For 7 crystals of space group P-6m2 the calculated minimum direct gaps are given below. The calculations used TPSS and were run in VASP 6.6.1. These calculations start from structures relaxed earlier with PBE. The mean atomic mass is not a calculated result. It follows directly from the formula.

```
crystal,minimum direct gap (eV),mean atomic mass (u)
Al2CO,1.7,20
TaNbGa2N4,0.5,59
La2AlBiO6,2.9,61
KBa2PCl2,1.6,69
La2InBiO6,2.8,70
RbBa2PCl2,1.6,77
CsBa2PCl2,1.5,85
```

The minimum direct gap is largest for La2AlBiO6, with 2.9 eV, and smallest for TaNbGa2N4, with 0.5 eV. Minimum direct gap and mean atomic mass do not appear to be connected in any clear way here. Averaged over the 3 crystals that contain oxygen, the minimum direct gap is 2.5 eV. For the rest it is 1.3 eV.